### Crystals that contain tin: calculated density of states near the Fermi level, formation energy and net spin moment per atom

The table lists the density of states near the Fermi level, formation energy and net spin moment per atom of 7 crystals that contain tin. All values were calculated with PBEsol in VASP 6.6.1.

| crystal | structure | DOS within 0.2 eV of the Fermi level (states/eV per atom) | formation energy (eV/atom) | net moment per atom (μB) |
|---|---|---|---|---|
| Ti2SnPbO6 | Pmm2 | 0.4 | -1.752 | 0.1 |
| CuSnO3 | R32 | 0.5 | -1.164 | 0.2 |
| Cr2Pt2SnSb | R3m | 1.0 | -0.082 | 1.0 |
| VGeSn | Fdd2 | 0.7 | -0.019 | 0.2 |
| Mn5FeSn2 | Amm2 | 0.8 | 0.079 | 1.2 |
| Co3Au3Sn2 | Amm2 | 1.2 | 0.162 | 0.5 |
| FeOs2Sn | Heusler | 0.9 | 0.401 | 1.0 |

The density of states near the Fermi level and the formation energy tend to rise together. Where the density of states near the Fermi level is higher, the formation energy is mostly higher too. Cr2Pt2SnSb does not fit the pattern when set beside Mn5FeSn2. Its density of states near the Fermi level is higher (1.0 states/eV per atom against 0.8 states/eV per atom). Its formation energy is lower (-0.082 eV/atom against 0.079 eV/atom). The formation energy of FeOs2Sn is 0.401 eV/atom, the highest in the table. The formation energy of Ti2SnPbO6 is -1.752 eV/atom, the lowest.